# Effective electron mass, minimum direct gap and formation energy of crystals of space group Amm2

Using VASP 6.6.1 with r2SCAN, we calculated the effective electron mass, minimum direct gap and formation energy for 10 crystals of space group Amm2. The table shows what came out.

| crystal | electron mass (mₑ) | minimum direct gap (eV) | formation energy (eV/atom) |
|---|---|---|---|
| Ba2HfTiO6 | 2.886 | 3.4 | −3.60 |
| Zr3SiO8 | 1.365 | 4.1 | −3.35 |
| KHf2BiO6 | 1.136 | 4.4 | −2.98 |
| BaTi2SnO6 | 0.961 | 2.2 | −2.96 |
| ZrHfGe2O8 | 0.299 | 1.7 | −2.57 |
| Ti2SnPbO6 | 0.994 | 1.9 | −2.53 |
| ZnCdSi4O10 | 0.441 | 4.0 | −2.42 |
| CsCN | 0.682 | 5.7 | −0.43 |
| In8As5P3 | 0.030 | 0.4 | −0.38 |
| Al8Sb6AsP | 0.237 | 1.1 | −0.33 |

Al8Sb6AsP has the highest formation energy here, −0.33 eV/atom, while Ba2HfTiO6 has the lowest formation energy, −3.60 eV/atom. The effective electron mass and the formation energy mostly move in opposite directions here. Not every pair fits. CsCN has an effective electron mass of 0.682 mₑ and ZrHfGe2O8 one of 0.299 mₑ, so the effective electron mass of CsCN is larger, but the formation energy of CsCN is higher: −0.43 eV/atom, compared with −2.57 eV/atom for ZrHfGe2O8. Averaged over the 7 crystals that contain oxygen, the formation energy is −2.92 eV/atom. For the rest it is −0.38 eV/atom.